This table holds 14 films that contain oxygen. Each row gives the mean nearest-neighbour distance and surface energy, calculated with SevenNet-l3i5+D3(BJ) in SevenNet.

```
crystal        crystal structure    film  mean nearest-neighbour distance (Å)  surface energy (J/m²)
Mg4NiO5(100)                C2/m  17.1 Å                                 2.03                    3.4
SiO2(0001)                P3_121   5.5 Å                                 1.58                    2.4
BeO(001)                P4_2/mnm   4.0 Å                                 1.58                    2.2
HfO2(001)                   Pbca   5.0 Å                                 2.01                    1.8
Y2O3(0001)                  R-3c  10.0 Å                                 2.18                    1.6
ZrO2(100)                 Pca2_1  13.1 Å                                 2.04                    1.5
YTaO4(010)                  C2/c   5.5 Å                                 1.93                    1.5
MgZnO2(11-20)               P3m1   8.2 Å                                 1.94                    1.4
TiO2(001)               P4_2/mnm   5.9 Å                                 1.80                    1.3
Cu2O(111)                  Pn-3m   4.9 Å                                 1.84                    1.2
InCuO2(11-20)           P6_3/mmc   8.3 Å                                 1.91                    1.0
La2SO2(10-11)              P-3m1   6.2 Å                                 2.46                    0.8
GeO2(100)               P4_12_12   7.5 Å                                 1.76                    0.6
Ag2CO3(001)               P2_1/m   4.9 Å                                 1.56                    0.5
```

At the top of the mean nearest-neighbour distance scale stands La2SO2(10-11), with 2.46 Å. At the bottom stands Ag2CO3(001), with 1.56 Å. Compare the surface energy with the mean nearest-neighbour distance. No clear trend links them in this set.